### Computed values of minimum direct gap and surface energy for films with (100) faces

For 9 films with (100) faces, the minimum direct gap and surface energy were calculated with PBE in the unnamed plane-wave code, and the results are collected in the following table.

\begin{tabular}{lrrrr}
\hline
crystal & crystal structure & film & minimum direct gap (eV) & surface energy (J/m²) \\
\hline
SrTiO3(100) & I4/mcm & 5.6 Å & 3.102 & 0.776 \\
CdSO4(100) & Pmn2\_1 & 16.4 Å & 3.079 & 0.314 \\
Sr2TiSnO6(100) & I4/m & 5.6 Å & 3.000 & 0.785 \\
TaVO5(100) & Pmn2\_1 & 9.4 Å & 1.742 & 0.549 \\
Y2ScInN4(100) & I-4m2 & 7.2 Å & 1.063 & 0.916 \\
Nb2S5(100) & C2 & 7.8 Å & 1.039 & 0.010 \\
MgZn3Cd2O6(100) & C2 & 10.1 Å & 1.030 & 0.778 \\
Pb6Te2SeS3(100) & C2/m & 19.8 Å & 0.544 & 0.313 \\
SiGe2Pb(100) & Pmn2\_1 & 8.4 Å & 0.334 & 0.652 \\
\hline
\end{tabular}

No clear relation between the surface energy and the minimum direct gap can be discerned in this table.